Computed maximum shift of a host atom, outward shift of the neighbours and density of states near the Fermi level of point defects in crystals that contain palladium

The table lists the maximum shift of a host atom, outward shift of the neighbours and density of states near the Fermi level of 7 point defects in crystals that contain palladium. All values were calculated with LDA in VASP 6.6.1.

\begin{tabular}{lrrrrr}
\hline
crystal & crystal structure & defect & max. shift of a host atom (Å) & mean outward shift of neighbours (Å) & DOS within 0.4 eV of the Fermi level (states/eV per atom) \\
\hline
PdTeSe & P3m1 & Pd-on-Se antisite, cell of 27 atoms & 0.3 & 0.03 & 0.406 \\
TiPd2PtSi4 & Pm & Si-on-Pd antisite (11-fold site), cell of 32 atoms & 0.2 & 0.00 & 0.362 \\
TiMnPd2Sb2 & R3m & Sb vacancy (site 2 of 2), cell of 23 atoms & 0.1 & -0.02 & 0.513 \\
Al3NiPd & P3m1 & Al vacancy (next to 6 Al, 3 Ni and 3 Pd), cell of 29 atoms & 0.1 & -0.03 & 0.306 \\
Cu7Pd & Pmmm & Cu-on-Pd antisite, cell of 32 atoms & 0.1 & -0.03 & 0.290 \\
ZnPd & R-3m & Zn vacancy, cell of 31 atoms & 0.1 & -0.04 & 0.392 \\
SrPd5 & P6/mmm & Pd vacancy (8-fold site), cell of 35 atoms & 0.1 & -0.05 & 0.825 \\
\hline
\end{tabular}

In most pairs of crystals, the one with the larger maximum shift of a host atom also had the larger outward shift of the neighbours.